For 11 films with (11-20) faces we calculated the band gap, ionisation energy and electron affinity with PBE, using GPAW. The results are collected in the table below.

```
crystal          crystal structure             film  band gap (eV)  ionisation energy (eV)  electron affinity (eV)
GaIn2As3(11-20)               P3m1            8.6 Å           0.95                     4.8                     3.9
Si5Ge(11-20)                  P3m1  3.9 Å, H-capped           2.13                     5.1                     3.0
In2SbP(11-20)                 P3m1            6.7 Å           0.74                     5.0                     4.3
GaAlSb2(11-20)                 R3m            4.4 Å           1.17                     5.0                     3.8
Si2GeSn(11-20)                P3m1  6.1 Å, H-capped           1.82                     5.0                     3.2
BP(11-20)                     R-3m            8.1 Å           0.34                     5.4                     5.0
Cs2O(11-20)                   R-3m            4.2 Å           0.75                     2.1                     1.3
LiCuCl2(11-20)                P3m1            3.9 Å           2.50                     5.1                     2.6
Si2Ge(11-20)                  P3m1  3.9 Å, H-capped           2.13                     5.1                     2.9
MgPbTeSe(11-20)                R3m            6.4 Å           0.77                     4.7                     3.9
AlGaBiAs(11-20)                R3m            4.3 Å           1.33                     4.9                     3.6
```

Of the crystals considered, LiCuCl2(11-20) has the largest band gap, at 2.50 eV, whereas BP(11-20), at 0.34 eV, has the smallest. Crystals with a larger band gap generally have a smaller electron affinity. Si2GeSn(11-20) and Cs2O(11-20) depart from this pattern: with 1.82 eV against 0.75 eV, Si2GeSn(11-20) has the larger band gap, yet its electron affinity of 3.2 eV is larger than the 1.3 eV found for Cs2O(11-20).